Below you'll find 17 crystals of the Cu3Au type with their lattice parameter a and density. These are calculated values. The method was PBEsol, run in VASP. The mean atomic mass was not calculated. It is read off from the formula of each crystal.

| crystal | a (Å) | mean atomic mass (u) | density (g/cm³) |
|---|---|---|---|
| Ba3Ca | 6.015 | 113.0 | 3.5 |
| Sr3Ca | 5.805 | 75.7 | 2.6 |
| SrCa3 | 5.584 | 52.0 | 2.0 |
| Ca3Mg | 5.208 | 36.1 | 1.7 |
| Ca3Pb | 4.997 | 81.9 | 4.4 |
| Sn3Te | 4.773 | 120.9 | 7.4 |
| Sn3Se | 4.658 | 108.8 | 7.2 |
| GaSb3 | 4.647 | 108.8 | 7.2 |
| In3As | 4.590 | 104.8 | 7.2 |
| In3Cu | 4.415 | 102.0 | 7.9 |
| Ti3Nb | 4.074 | 59.1 | 5.8 |
| Ag3Au | 4.067 | 130.1 | 12.9 |
| GaAg3 | 4.037 | 98.3 | 9.9 |
| HfRu3 | 3.898 | 120.4 | 13.5 |
| TiOs3 | 3.845 | 154.6 | 18.1 |
| Ir3Os | 3.830 | 191.7 | 22.7 |
| Cu3Pt | 3.668 | 96.4 | 13.0 |

Density and lattice parameter a mostly move in opposite directions. Where the density is higher, the lattice parameter a is usually smaller. Sn3Te and Ti3Nb go against this. Sn3Te has the higher density, 7.4 g/cm³ against 5.8 g/cm³. Yet its lattice parameter a is larger, 4.773 Å against 4.074 Å. Ba3Ca and Ca3Mg also go against the tendency. With 3.5 g/cm³ against 1.7 g/cm³, Ba3Ca has the higher density. Its lattice parameter a of 6.015 Å is still larger than the 5.208 Å of Ca3Mg. The largest lattice parameter a belongs to Ba3Ca, with 6.015 Å. The smallest belongs to Cu3Pt, with 3.668 Å. The 5 crystals that contain calcium have a mean lattice parameter a of 5.522 Å. The others average 4.208 Å.